## Crystals of space group R3c that contain oxygen, density, net spin moment per atom, mean nearest-neighbour distance and band gap

The 8 crystals of space group R3c that contain oxygen in the table are listed with their density, net spin moment per atom, mean nearest-neighbour distance and band gap. These were obtained from calculations with PBE in VASP 6.6.1.

```
crystal	density (g/cm³)	net moment per atom (μB)	mean nearest-neighbour distance (Å)	band gap (eV)
ScFeO3	4.4	1.00	1.97	0.224
CrAlO3	4.5	0.60	1.90	1.838
AlFeO3	4.5	1.00	1.91	0.321
FeSbO3	5.7	0.00	1.96	0.956
CrCoO3	5.7	0.00	1.93	0.333
MnSnO3	6.0	0.99	2.09	0.000
VInO3	6.2	0.40	2.03	0.000
NiBiO3	8.9	0.15	2.05	0.000
```

In the table, NiBiO3 has the highest density, at 8.9 g/cm³, and ScFeO3 has the lowest density, at 4.4 g/cm³. The density and the mean nearest-neighbour distance tend to rise together. CrCoO3 and ScFeO3 run against this tendency. CrCoO3 has the higher density, 5.7 g/cm³ against 4.4 g/cm³, but its mean nearest-neighbour distance, 1.93 Å, is smaller than the 1.97 Å of ScFeO3.

PBE tends to give band gaps below the measured ones.